For this table we took 11 crystals of three elements and ran PET-MAD-S 1.6+D3(BJ) calculations in UPET to get their shear modulus, bulk modulus and mean nearest-neighbour distance.

| crystal | structure | shear modulus (GPa) | bulk modulus (GPa) | mean nearest-neighbour distance (Å) |
|---|---|---|---|---|
| SiGe5N8 | F-43m | 189.36 | 263 | 1.871 |
| Sc5Al3N8 | Cmm2 | 177.14 | 220 | 2.097 |
| Hf3Si3N8 | R3 | 85.30 | 159 | 1.796 |
| SrCa2F6 | Immm | 36.38 | 83 | 2.370 |
| Y5AlP6 | P-6m2 | 16.71 | 69 | 2.691 |
| In3AsP2 | Cm | 28.65 | 64 | 2.558 |
| Al3Sb2As | Imm2 | 31.71 | 57 | 2.530 |
| Sn3SeS5 | P3m1 | 22.35 | 40 | 2.589 |
| AsPTe3 | P2/m | 19.58 | 36 | 2.779 |
| CdHgCl4 | C2/m | 8.47 | 25 | 2.651 |
| ZnCd2Cl6 | P-3m1 | 11.43 | 25 | 2.581 |

For mean nearest-neighbour distance, the range ran from 1.796 Å for Hf3Si3N8 up to 2.779 Å for AsPTe3. When we lined up shear modulus against mean nearest-neighbour distance, the crystals with a higher shear modulus mostly had a smaller mean nearest-neighbour distance, though not in every case. Take AsPTe3 and CdHgCl4. AsPTe3 had a higher shear modulus (19.58 GPa vs. 8.47 GPa) but a larger mean nearest-neighbour distance (2.779 Å vs. 2.651 Å), which went against the trend.